## Comparing density and mean nearest-neighbour distance across crystals of space group Pmm2

We used the unnamed code with r2SCAN+SOC to calculate the density and mean nearest-neighbour distance of 14 crystals of space group Pmm2. The table shows what came out. Only the mean atomic mass is not a calculated result here. It follows from the formula alone.

| crystal | mean atomic mass (u) | density (g/cm³) | mean nearest-neighbour distance (Å) |
|---|---|---|---|
| NbVN2 | 43.0 | 7.335 | 2.129 |
| TiNb3N4 | 47.8 | 7.657 | 2.180 |
| Nb3VN4 | 48.2 | 7.883 | 2.154 |
| ZrNb3N4 | 53.2 | 8.059 | 2.210 |
| Nb3MoN4 | 53.8 | 8.522 | 2.189 |
| Si5Sn3 | 62.1 | 4.100 | 2.479 |
| TaVN2 | 65.0 | 11.110 | 2.137 |
| Ta2NbVN4 | 70.2 | 11.341 | 2.171 |
| TaMoCN | 75.7 | 11.885 | 2.206 |
| WMoN2 | 77.0 | 12.597 | 2.166 |
| WMoSiC | 80.0 | 10.319 | 2.285 |
| WMoSiN | 80.5 | 10.469 | 2.265 |
| WMoSiGe | 95.1 | 10.301 | 2.529 |
| AlGa3Bi3P | 111.8 | 6.431 | 2.627 |

Of all the crystals in the table, AlGa3Bi3P has the largest mean nearest-neighbour distance (2.627 Å) and NbVN2 the smallest (2.129 Å). Most of the time, the crystals whose mean nearest-neighbour distance is larger are also the ones whose mean atomic mass is higher. This does not hold for ZrNb3N4 and WMoN2, though: the mean nearest-neighbour distance of ZrNb3N4 is larger (2.210 Å compared with 2.166 Å), yet its mean atomic mass is lower than that of WMoN2 (53.2 u compared with 77.0 u). Nb3VN4 and WMoN2 have nearly the same mean nearest-neighbour distance (2.154 Å and 2.166 Å), but their mean atomic masses are clearly different (48.2 u and 77.0 u).